Crystals that contain lead and their calculated mean nearest-neighbour distance and effective electron mass

Listed here are 14 crystals that contain lead together with their mean nearest-neighbour distance and effective electron mass, which were computed with PBEsol using VASP 6.6.1. The column of mean atomic masses is taken from the formulas and does not come from the calculations.

```json
[
  {"crystal": "ZrPbBi2O6 (R32)", "mean atomic mass (u)": 81, "mean nearest-neighbour distance (Å)": 2.1459, "electron mass (mₑ)": 3.02},
  {"crystal": "Zr2HfSi2PbO12 (C2)", "mean atomic mass (u)": 45, "mean nearest-neighbour distance (Å)": 1.7732, "electron mass (mₑ)": 2.74},
  {"crystal": "TiFePbBiO6 (Imm2)", "mean atomic mass (u)": 62, "mean nearest-neighbour distance (Å)": 1.9749, "electron mass (mₑ)": 1.44},
  {"crystal": "BaMo2PbO8 (I-4)", "mean atomic mass (u)": 55, "mean nearest-neighbour distance (Å)": 1.9232, "electron mass (mₑ)": 1.29},
  {"crystal": "Mg5PbSe4S2 (Cm)", "mean atomic mass (u)": 59, "mean nearest-neighbour distance (Å)": 2.5335, "electron mass (mₑ)": 0.68},
  {"crystal": "In4PbI6 (Pbam)", "mean atomic mass (u)": 130, "mean nearest-neighbour distance (Å)": 3.2522, "electron mass (mₑ)": 0.47},
  {"crystal": "PbCl2 (fluorite)", "mean atomic mass (u)": 93, "mean nearest-neighbour distance (Å)": 2.9974, "electron mass (mₑ)": 0.45},
  {"crystal": "SiPb6O8 (P6_3mc)", "mean atomic mass (u)": 93, "mean nearest-neighbour distance (Å)": 2.0050, "electron mass (mₑ)": 0.39},
  {"crystal": "Mg4PbSe2S3 (I4mm)", "mean atomic mass (u)": 56, "mean nearest-neighbour distance (Å)": 2.5805, "electron mass (mₑ)": 0.38},
  {"crystal": "Sr2ZrPbO6 (P4/mmm)", "mean atomic mass (u)": 57, "mean nearest-neighbour distance (Å)": 2.2456, "electron mass (mₑ)": 0.23},
  {"crystal": "Cs2CdPbI6 (Fm-3m)", "mean atomic mass (u)": 135, "mean nearest-neighbour distance (Å)": 3.2279, "electron mass (mₑ)": 0.20},
  {"crystal": "BaSn2PbO6 (Fm-3m)", "mean atomic mass (u)": 68, "mean nearest-neighbour distance (Å)": 2.2227, "electron mass (mₑ)": 0.20},
  {"crystal": "Hg3Pb3TeSe2S3 (P31m)", "mean atomic mass (u)": 134, "mean nearest-neighbour distance (Å)": 2.6816, "electron mass (mₑ)": 0.19},
  {"crystal": "Cs2SnPbBr3Cl3 (Cmmm)", "mean atomic mass (u)": 94, "mean nearest-neighbour distance (Å)": 3.0495, "electron mass (mₑ)": 0.14}
]
```

Among the entries, In4PbI6 has the largest mean nearest-neighbour distance at 3.2522 Å, while Zr2HfSi2PbO12 has the smallest, at 1.7732 Å. There is a general tendency for the mean atomic mass to be higher in crystals whose mean nearest-neighbour distance is larger. Mg4PbSe2S3 and SiPb6O8 go against this: Mg4PbSe2S3 has the larger mean nearest-neighbour distance of the two (2.5805 Å against 2.0050 Å), yet its mean atomic mass is lower (56 u against 93 u).

It should be kept in mind that calculations like these leave open whether all of the crystals can be made, as some exist only on paper.